The table below gives the volume per atom and density of states near the Fermi level of 15 crystals of three elements, calculated with PBE in SIESTA 5.4.2.

```
crystal,structure,volume per atom (Å³),DOS within 0.2 eV of the Fermi level (states/eV per atom)
B2AsN,R3m,10.037,0.03
PdPt3Si4,Pm,15.438,0.24
TaMoN,P4/nmm,12.537,0.27
WMoN2,P3m1,10.223,0.35
NiIrSi2,P4mm,12.912,0.41
Sc3AlN,Pm-3m,17.329,0.48
TaAlAs,C2,16.611,0.48
Al3CoCu2,Fmm2,13.783,0.54
Ti3WSi4,Pm,14.729,0.58
Ni2CuSn,Heusler,13.608,0.58
AlNi2Ag,F-43m,13.314,0.61
Sr2Co2O5,P4/mmm,12.636,0.65
Fe2Co3Ni3,P-4m2,11.067,0.77
Ca6AlAu,C2/m,32.950,0.97
MnFeNi2,P4mm,11.052,1.32
```

Across these crystals, the density of states near the Fermi level and the volume per atom vary without any clear relation to each other. The 5 crystals that contain aluminium have a mean volume per atom of 18.797 Å³, the others one of 12.424 Å³.